On the effective electron mass, effective hole mass and volume per atom of crystals of space group R3m

In this table you will find 11 crystals of space group R3m. I computed their effective electron mass, effective hole mass and volume per atom with PBEsol, running Quantum ESPRESSO. The mean atomic mass in the table is not a result of the calculations. It follows directly from the formula.

```
crystal      electron mass (mₑ)  hole mass (mₑ)  mean atomic mass (u)  volume per atom (Å³)
Cd5SeS4                     0.1             0.3                  76.9                25.471
Al5SbAs4                    0.3             0.3                  55.6                24.078
BaPH                        0.4             0.3                  56.4                23.649
Mg4HgS5                     0.2             0.4                  45.8                23.095
Mg4CdS5                     0.2             0.6                  37.0                22.985
AlGa3AsP3                   0.3             0.2                  50.5                20.809
MgZn2CdO4                   0.1             0.4                  41.4                12.812
GaInCdO4                    0.2             1.0                  51.6                12.709
Ti2Si3C5                    0.7             1.5                  24.0                11.312
ZnAl3GaCdO8                 0.3             1.0                  32.6                10.260
B12SbP                      0.3             0.7                  20.2                 9.447
```

Where the mean atomic mass is higher, the volume per atom is mostly larger as well. I would point to GaInCdO4 and Mg4CdS5 as a case that goes against this. Although GaInCdO4 has the higher mean atomic mass (51.6 u, compared with 37.0 u), its volume per atom (12.709 Å³) is smaller than that of Mg4CdS5 (22.985 Å³). Of the crystals in the table, Cd5SeS4 has the largest volume per atom (25.471 Å³) and B12SbP the smallest (9.447 Å³). Of the crystals in the table, 3 contain sulfur. Their mean volume per atom is 23.850 Å³, against 15.634 Å³ for the remaining ones.